Band gap, ionisation energy and electron affinity of films with (10-10) faces

The table gives the band gap, ionisation energy and electron affinity calculated for 6 films with (10-10) faces. The calculations were performed with GPAW at the r2SCAN level.

```
crystal,crystal structure,film,band gap (eV),ionisation energy (eV),electron affinity (eV)
CsICl2(10-10),R-3m,7.2 Å,2.50,6.175,3.679
CdSe(10-10),wurtzite,14.9 Å,1.42,5.955,4.533
KAgBr2(10-10),P-3m1,14.7 Å,2.63,5.681,3.052
InN(10-10),wurtzite,12.2 Å,0.34,5.200,4.861
GaAs(10-10),wurtzite,10.3 Å,1.38,5.174,3.792
Ge(10-10),P6_3/mmc,"6.9 Å, H-capped",1.25,4.631,3.381
```

The band gap ranges from 0.34 eV for InN(10-10) to 2.63 eV for KAgBr2(10-10). A tendency for the ionisation energy to be higher in crystals whose band gap is larger can be seen in the table. This tendency does not hold for KAgBr2(10-10) and CsICl2(10-10). Although KAgBr2(10-10) has the larger band gap of the two (2.63 eV against 2.50 eV), its ionisation energy, 5.681 eV, is lower than that of CsICl2(10-10), 6.175 eV.